Films with (11-20) faces that contain antimony: surface energy and band gap

Below are the surface energy and band gap of 16 films with (11-20) faces that contain antimony. The calculations used PBE as implemented in GPAW 26.7.0.

```
crystal,crystal structure,film,surface energy (J/m²),band gap (eV)
CaZrSb2(11-20),R-3m,6.3 Å,0.89,0.000
PdPtSbI(11-20),P3m1,6.3 Å,0.31,0.000
MnSb(11-20),NiAs type,6.1 Å,0.98,0.000
In2SbAs(11-20),R-3m,8.3 Å,0.40,0.000
HfZnSb2(11-20),R3m,9.0 Å,-0.31,0.000
Sb(11-20),R-3m,17.5 Å,0.45,0.000
AlInSbN(11-20),R3m,5.9 Å,0.42,0.000
Y2Pt2BiSb(11-20),R3m,7.1 Å,1.06,0.000
AuSbTe2(11-20),R3m,8.3 Å,0.27,0.000
InAu2BiSb2(11-20),R3m,9.3 Å,0.43,0.000
Al3SbAs2(11-20),P3m1,6.3 Å,0.64,0.175
Ga2InSb2As(11-20),P3m1,6.6 Å,0.39,0.362
Al2SbP(11-20),R3m,16.6 Å,0.51,0.511
GaAlSb2(11-20),R3m,11.0 Å,0.51,0.607
AlInSbP(11-20),P3m1,6.5 Å,0.50,0.814
AgSbTeSe(11-20),P3m1,4.2 Å,0.05,1.690
```

Of all entries, Y2Pt2BiSb(11-20) has the highest surface energy (1.06 J/m²) and HfZnSb2(11-20) the lowest surface energy (−0.31 J/m²). In this table the band gap and the surface energy show no clear relation.